### Minimum direct gap and surface energy of films with (0001) faces

Using FLEUR at the PBE level, we obtained the minimum direct gap and surface energy of 10 films with (0001) faces, as listed below.

| crystal | crystal structure | film | minimum direct gap (eV) | surface energy (J/m²) |
|---|---|---|---|---|
| Lu2O3(0001) | P-3m1 | 17.3 Å | 3.7 | 0.6 |
| LaCl3(0001) | P6_3/m | 4.4 Å | 4.5 | 0.1 |
| AlP(0001) | R-3m | 6.6 Å | 2.5 | 0.6 |
| AlN(0001) | P6_3/mmc | 8.4 Å | 3.7 | 0.8 |
| Ga2O3(0001) | R-3c | 9.1 Å | 2.7 | 0.9 |
| Y2O3(0001) | P-3m1 | 17.7 Å | 4.2 | 0.7 |
| HfC(0001) | P6_3/mmc | 4.6 Å | 1.0 | 1.6 |
| La2O3(0001) | P-3m1 | 18.6 Å | 4.0 | 0.6 |
| Rh2O3(0001) | R-3c | 9.3 Å | 0.5 | 1.2 |
| MgO(0001) | P6_3/mmc | 10.6 Å | 3.4 | 0.8 |

Among the crystals listed, the highest surface energy is found for HfC(0001), at 1.6 J/m², while LaCl3(0001) has the lowest, at 0.1 J/m². A higher surface energy mostly goes together with a smaller minimum direct gap. One departure from this trend involves AlN(0001) and AlP(0001): although the surface energy of AlN(0001) is higher (0.8 J/m² versus 0.6 J/m²), its minimum direct gap, 3.7 eV, is larger than that of AlP(0001), 2.5 eV. In Y2O3(0001) and Lu2O3(0001) we find one more exception: Y2O3(0001) has the higher surface energy (0.7 J/m² vs. 0.6 J/m²), while its minimum direct gap is larger (4.2 eV vs. 3.7 eV).